**Computed distance to the site's neighbours and change in volume per atom for point defects in crystals that contain tungsten**

Here we summarize PBE+D3(BJ) calculations in GPAW of the distance to the site's neighbours and change in volume per atom for 9 point defects in crystals that contain tungsten.

```
crystal,crystal structure,defect,mean distance to neighbours (Å),change in volume (%)
WMoTe2S2,P3m1,25% Cl,2.58,1.12
W3MoS8,Pmm2,"P-doped, cell of 24 atoms",2.42,-0.90
W4SeS7,Cm,14.3% P,2.43,-1.13
NbWSe4,P-6m2,"Ga-doped, cell of 24 atoms",2.61,2.33
W3MoTe4Se4,Pmm2,12.5% Bi,2.87,0.26
WMoSe2S2,P3m1,"Bi-doped, +1.5% biaxial strain in the (0001) plane, cell of 24 atoms",2.86,2.54
TaWSe2S2,P-6m2,"Nb-doped, cell of 24 atoms",2.47,-0.06
TaW3S8,P-6m2,4.17% Sb,2.79,0.95
WMoSeS3,P3m1,16.7% Bi,2.90,1.16
```

The change in volume per atom spans from −1.13 % for W4SeS7 with 14.3% P to 2.54 % for Bi-doped WMoSe2S2. There is a tendency for the change in volume per atom and the distance to the site's neighbours to rise together, so a larger change in volume per atom usually comes with a larger distance to the site's neighbours. The trend does not hold for Ga-doped NbWSe4 and W3MoTe4Se4 with 12.5% Bi. With 2.33 % against 0.26 %, Ga-doped NbWSe4 has the larger change in volume per atom, and still its distance to the site's neighbours, at 2.61 Å, is smaller than that of W3MoTe4Se4 with 12.5% Bi, at 2.87 Å.